Results for films with (101) faces: ionisation energy, band gap and electron affinity

For 11 films with (101) faces, the ionisation energy, band gap and electron affinity were calculated with r2SCAN using VASP, and the results are given below. The crystal structures were relaxed beforehand with a different method, PBEsol.

| crystal | crystal structure | film | ionisation energy (eV) | band gap (eV) | electron affinity (eV) |
|---|---|---|---|---|---|
| BaRu2As2(101) | I4/mmm | 3.9 Å | 4.34 | 0.158 | 4.2 |
| NaGaTe2(101) | I4/mcm | 13.0 Å | 5.18 | 1.082 | 4.1 |
| Zr4HfO10(101) | I4/m | 8.5 Å | 6.62 | 4.435 | 2.2 |
| Bi2SeO2(101) | I4/mmm | 7.4 Å | 4.90 | 2.118 | 2.8 |
| HfO2(101) | P4_2/nmc | 8.8 Å | 7.08 | 4.754 | 2.3 |
| Sc2BiSeBrO3(101) | – | 7 Å, Se at the surface | 6.52 | 2.933 | 3.6 |
| InTe(101) | I4/mcm | 5.4 Å | 4.77 | 0.749 | 4.0 |
| BaSrCl4(101) | P4/mmm | 4.1 Å | 7.33 | 5.751 | 1.6 |
| Sc2BiBrO4(101) | P4/mmm | 7.2 Å | 5.58 | 3.239 | 2.3 |
| BaZn2As2(101) | I4/mmm | 11.7 Å | 4.64 | 0.705 | 3.9 |
| GeO2(101) | rutile | 9.7 Å | 7.76 | 2.329 | 5.4 |

Of all entries, GeO2(101) has the largest electron affinity, 5.4 eV, and BaSrCl4(101) the smallest, 1.6 eV. The electron affinity generally runs against the band gap: a larger band gap mostly comes with a smaller electron affinity. GeO2(101) has a larger band gap than BaZn2As2(101) (2.329 eV against 0.705 eV), yet its electron affinity is larger: 5.4 eV against 3.9 eV.